## Band gap and mean nearest-neighbour distance of crystals that contain zinc, calculated

The table gives band gap and mean nearest-neighbour distance of 14 crystals that contain zinc. These are calculated values, obtained with PBEsol+D3 in SIESTA. The calculations do not give the mean atomic mass. The formula fixes it.

| crystal | band gap (eV) | mean nearest-neighbour distance (Å) | mean atomic mass (u) |
|---|---|---|---|
| Zn2HgTe2Se (I-4m2) | 0.4 | 2.59 | 110.92 |
| Li2MgZnAs2 (P-4m2) | 1.2 | 2.59 | 42.23 |
| Zn5Te4Se (I-4) | 1.4 | 2.54 | 91.63 |
| Zn4Te3S (Pmm2) | 1.1 | 2.47 | 84.55 |
| ZnCd5O6 (P-3m1) | 0.0 | 2.29 | 60.29 |
| Mg2Zn3CdO6 (P3m1) | 1.4 | 2.13 | 37.76 |
| ZnSnO3 (R32) | 1.0 | 2.04 | 46.42 |
| K2Zn6O7 (P4_2/mnm) | 0.8 | 2.03 | 38.83 |
| Mg3Zn3SeO5 (R32) | 0.9 | 2.01 | 35.67 |
| ZnF2 (rutile) | 3.9 | 2.00 | 34.46 |
| Zn3CdO4 (Cm) | 0.4 | 1.99 | 46.57 |
| Mg2Zn3O5 (R3m) | 1.5 | 1.97 | 32.47 |
| MgZn3O4 (P3m1) | 1.3 | 1.96 | 35.56 |
| ZnSiN2 (Pna2_1) | 3.6 | 1.81 | 30.37 |

In most cases, a higher mean atomic mass goes with a larger mean nearest-neighbour distance. Zn3CdO4 and Mg2Zn3CdO6 go against this. Zn3CdO4 has the higher mean atomic mass (46.57 u against 37.76 u), yet its mean nearest-neighbour distance is smaller: 1.99 Å against 2.13 Å.